Volume per atom, density and minimum direct gap for a set of crystals of space group P2_1/m

This table holds calculated volume per atom, density and minimum direct gap for 14 crystals of space group P2_1/m. The method is r2SCAN+rVV10, the program VASP. Unlike the other columns, the mean atomic mass comes from the formula alone.

| crystal | volume per atom (Å³) | density (g/cm³) | minimum direct gap (eV) | mean atomic mass (u) |
|---|---|---|---|---|
| HfS3 | 20.327 | 5.6 | 1.498 | 69 |
| CuBiO2 | 15.694 | 8.1 | 1.312 | 76 |
| HfSeS | 23.899 | 6.7 | 1.216 | 97 |
| PbTeO3 | 17.026 | 7.5 | 2.609 | 77 |
| GeSnSeS | 24.277 | 5.2 | 1.149 | 76 |
| HfS2 | 19.712 | 6.8 | 1.659 | 81 |
| ZrSe3 | 24.133 | 5.6 | 0.896 | 82 |
| Sn2TeSe | 29.833 | 6.2 | 0.749 | 111 |
| WMoTe3Se | 24.662 | 8.3 | 1.075 | 124 |
| Pb2TeSe | 31.588 | 8.2 | 0.817 | 155 |
| Mo2SeS3 | 18.765 | 5.4 | 1.544 | 61 |
| Si5Sn | 22.139 | 3.2 | 0.428 | 43 |
| Ge4TeSe3 | 24.855 | 5.5 | 0.864 | 82 |
| ZrS3 | 20.896 | 3.7 | 1.538 | 47 |

Mean atomic mass and density tend to rise together, with a higher mean atomic mass mostly paired with a higher density. ZrSe3 and CuBiO2 run against this: ZrSe3 has the higher mean atomic mass (82 u against 76 u), yet its density is lower (5.6 g/cm³ against 8.1 g/cm³). Volume per atom explains the result: 24.133 Å³ for ZrSe3 and 15.694 Å³ for CuBiO2. Since density is mean atomic mass over this volume, ZrSe3 is less dense despite its heavier atoms. Likewise, Sn2TeSe combines a higher mean atomic mass than PbTeO3 (111 u against 77 u) with a lower density (6.2 g/cm³ against 7.5 g/cm³). Sn2TeSe has heavier atoms than PbTeO3 and is still less dense. Each atom of Sn2TeSe occupies 29.833 Å³, each atom of PbTeO3 only 17.026 Å³, and this difference in volume decides the density. PbTeO3 and GeSnSeS have nearly the same mean atomic mass, 77 u and 76 u, but clearly different densities, 7.5 g/cm³ and 5.2 g/cm³.